Minimum direct gaps computed for a set of crystals of two elements

The minimum direct gaps given here for 14 crystals of two elements are results of r2SCANh calculations run in VASP. Before these calculations, the structures were relaxed with HSE06. The mean atomic mass column is derived from the formula, not from the calculations.

| crystal | structure | mean atomic mass (u) | minimum direct gap (eV) |
|---|---|---|---|
| In3Os | P4_2/mnm | 133.67 | 1.361 |
| CdTe | wurtzite | 120.00 | 1.690 |
| In3Ru | P4_2/mnm | 111.38 | 1.239 |
| ZnTe | P6_422 | 96.49 | 1.429 |
| GeSe2 | I-42d | 76.86 | 2.817 |
| SiSn | P6_3mc | 73.40 | 1.000 |
| In2S3 | R-3c | 65.16 | 1.861 |
| SiGe | P6_3mc | 50.36 | 1.399 |
| ZrO2 | Pca2_1 | 41.07 | 5.467 |
| ZnO | wurtzite | 40.69 | 2.102 |
| AlN | rock salt | 20.49 | 7.417 |
| SiC | P6_3mc | 20.05 | 4.436 |
| Mg2C3 | Pnnm | 16.93 | 3.577 |
| BeO | P4_2/mnm | 12.51 | 9.079 |

Among these crystals, the minimum direct gap is largest for BeO (9.079 eV) and smallest for SiSn (1.000 eV). Most crystals with a larger minimum direct gap show a lower mean atomic mass.

CdTe has a larger minimum direct gap than SiSn, 1.690 eV against 1.000 eV. Its mean atomic mass is nevertheless higher, 120.00 u against 73.40 u. The tendency likewise fails for GeSe2 and SiGe. With 2.817 eV, GeSe2 exceeds SiGe (1.399 eV) in minimum direct gap, yet the mean atomic mass of GeSe2 (76.86 u) is higher than that of SiGe (50.36 u). The mean minimum direct gap is 5.549 eV for the 3 crystals that contain oxygen and 2.566 eV for the others.